Calculated minimum direct gaps of crystals of space group P-4m2 that contain nitrogen

The table lists the minimum direct gaps of 7 crystals of space group P-4m2 that contain nitrogen, calculated with PBE0@PBE in GPAW 26.7.0. All calculations use structures relaxed beforehand with PBE. The mean atomic mass column derives from the formula of each crystal, not from the calculations.

```
crystal,mean atomic mass (u),minimum direct gap (eV)
GaAlN2,31.2,4.596
LuTaN2F2,70.3,4.563
KLiHfN2,50.5,4.380
Al2GaInN4,36.8,3.431
LuSbN2F2,60.5,2.268
KLiSnN2,38.6,2.187
Ga4P3N,48.2,1.921
```

Ga4P3N marks the lower end of the minimum direct gap values with 1.921 eV, and GaAlN2 the upper end with 4.596 eV. In this table, the minimum direct gap and the mean atomic mass show no clear relation. A close match in minimum direct gap (4.596 eV for GaAlN2, 4.563 eV for LuTaN2F2) comes with a clear difference in mean atomic mass (31.2 u for GaAlN2, 70.3 u for LuTaN2F2).